For 6 crystals that contain iridium, we calculated maximum atomic spin moments with PW91 in GPAW 26.7.0. The results are in the table. The relaxed structures come from PBEsol. Mean atomic masses come from the formulas, not from the calculations.

```
crystal     structure  max. spin moment of an atom (μB)  mean atomic mass (u)
TaCo4Ir2W        Amm2                               0.3                123.12
Mn2Au3Ir3       P-4m2                               3.7                159.68
Co4Ir2WMo        Amm2                               0.6                112.50
SrCaHfIrO6        I-4                               0.5                 59.44
CoIrRu           P3m1                               1.2                117.41
CrFeIr4Ge2       R-3m                               2.9                127.75
```

A higher mean atomic mass tends to go with a larger maximum atomic spin moment. TaCo4Ir2W is an exception. Its mean atomic mass is higher than that of Co4Ir2WMo (123.12 u against 112.50 u), but its maximum atomic spin moment is smaller (0.3 μB against 0.6 μB). Crystals that contain cobalt (3 of them) average 0.7 μB in maximum atomic spin moment, the rest 2.4 μB. Of all crystals here, Mn2Au3Ir3 has the largest maximum atomic spin moment (3.7 μB) and TaCo4Ir2W the smallest maximum atomic spin moment (0.3 μB).